The following table covers 17 crystals of four elements. The minimum direct gaps given there were calculated in Quantum ESPRESSO 7.5 with PBEsol. For the structures themselves, I relied on an earlier relaxation with r2SCAN. The mean atomic mass follows from the formula alone and was not calculated.

```
crystal	minimum direct gap (eV)	mean atomic mass (u)
LaTa2AlSe8 (C2)	0.5	96.6
Zn3HgSe2S2 (Cm)	0.6	77.3
Sc2Ge2Te3S2 (Cm)	0.6	75.8
KZr2BiO6 (Fm-3m)	0.9	52.7
BaCdPF (P4/nmm)	1.0	74.9
ScCdS2Cl (P2/m)	1.1	51.4
KSn2BiO6 (Fm-3m)	1.2	58.1
TaAlPb2O6 (Pmm2)	1.5	71.8
YScAl2N4 (Cm)	1.7	30.5
Sc2PbB2Se7 (R32)	1.9	72.6
Zn2GeSnO6 (R3)	2.0	41.8
Sc2PbB2S7 (R32)	2.2	45.3
KYSn2O6 (P4/mmm)	2.3	46.1
LaYSc2O6 (P-3m1)	3.2	41.4
KYHf2O6 (P4/mmm)	3.4	58.1
LaTa2AlO8 (C2)	3.5	54.6
Sc2PbB2O7 (R32)	4.3	35.9
```

The minimum direct gap and the mean atomic mass tend to move in opposite directions: crystals with a larger minimum direct gap mostly show a lower mean atomic mass. This does not hold for LaTa2AlO8 and YScAl2N4. The minimum direct gap of LaTa2AlO8 is larger, at 3.5 eV against 1.7 eV, but its mean atomic mass is higher, at 54.6 u against 30.5 u.